Below are 8 crystals of space group Cm with their lattice parameter c, band gap and volume per atom. All values were calculated with r2SCAN0 using the unnamed code.

```
crystal      c (Å)  band gap (eV)  volume per atom (Å³)
Ca3NbVO8      6.72            6.4                 13.70
ZnCu2SnSe3S   6.89            1.7                 22.19
ZnAu2SnSe3S   7.25            1.4                 24.87
ZnAg2SnSe3S   7.44            1.8                 25.29
Mg2Cd2TeS3    7.22            2.8                 26.03
MgCdTeS       7.47            3.1                 28.33
Mg2Cd2Te3S    7.70            3.0                 31.07
MgCdTe2       7.93            3.3                 34.08
```

As a rule, a larger volume per atom goes with a larger lattice parameter c, though not in every case. Mg2Cd2TeS3 goes against this: its volume per atom is larger than that of ZnAu2SnSe3S (26.03 Å³ against 24.87 Å³), yet its lattice parameter c is smaller (7.22 Å against 7.25 Å). In the series ZnCu2SnSe3S 6.89 Å, ZnAg2SnSe3S 7.44 Å, ZnAu2SnSe3S 7.25 Å, the lattice parameter c shows no steady trend down the group.